# A comparison of formation energy and band gap among crystals that contain magnesium

Here we give the formation energy and band gap for 13 crystals that contain magnesium. These are calculated values, obtained with PBE in Quantum ESPRESSO 7.5. As is usual for PBE, the calculated band gaps tend to be smaller than measured ones. It should be kept in mind that such calculations cannot tell us whether every one of these crystals can actually be made. Some are known only on paper.

| crystal | structure | formation energy (eV/atom) | band gap (eV) |
|---|---|---|---|
| Mg2Bi | P6/mmm | 0.05 | 0.000 |
| BaMgS2O7 | Ama2 | −1.70 | 0.522 |
| SrCa3Mg8 | P3m1 | −0.11 | 0.000 |
| MgO | P4_2/mnm | −2.60 | 3.385 |
| BaMg3S4 | Pm-3m | −1.27 | 1.090 |
| Mg14ZnIn | Amm2 | −0.02 | 0.000 |
| MgPb4Se4S | I4mm | −0.66 | 0.739 |
| BaMgTeSe | R3m | −1.38 | 1.704 |
| MgZnCdO3 | Imm2 | −1.65 | 0.767 |
| K2Mg2BiSb | P4mm | −0.54 | 0.775 |
| La4MgHgSe8 | I-4 | −1.57 | 0.512 |
| SrMg2Si2 | P-3m1 | −0.07 | 0.000 |
| CaMgCuS3 | P-62c | −1.03 | 0.000 |

Of all the crystals in the table, Mg2Bi has the highest formation energy (0.05 eV/atom) and MgO has the lowest formation energy (−2.60 eV/atom). There is a general trend for the band gap to fall as the formation energy rises, although it does not hold for every crystal. The trend has exceptions. BaMg3S4 has a higher formation energy than BaMgS2O7 (−1.27 eV/atom against −1.70 eV/atom), yet its band gap, 1.090 eV, is larger than that of BaMgS2O7, 0.522 eV. K2Mg2BiSb and La4MgHgSe8 also go against the tendency: K2Mg2BiSb has the higher formation energy (−0.54 eV/atom against −1.57 eV/atom), yet its band gap is larger than that of La4MgHgSe8 (0.775 eV against 0.512 eV).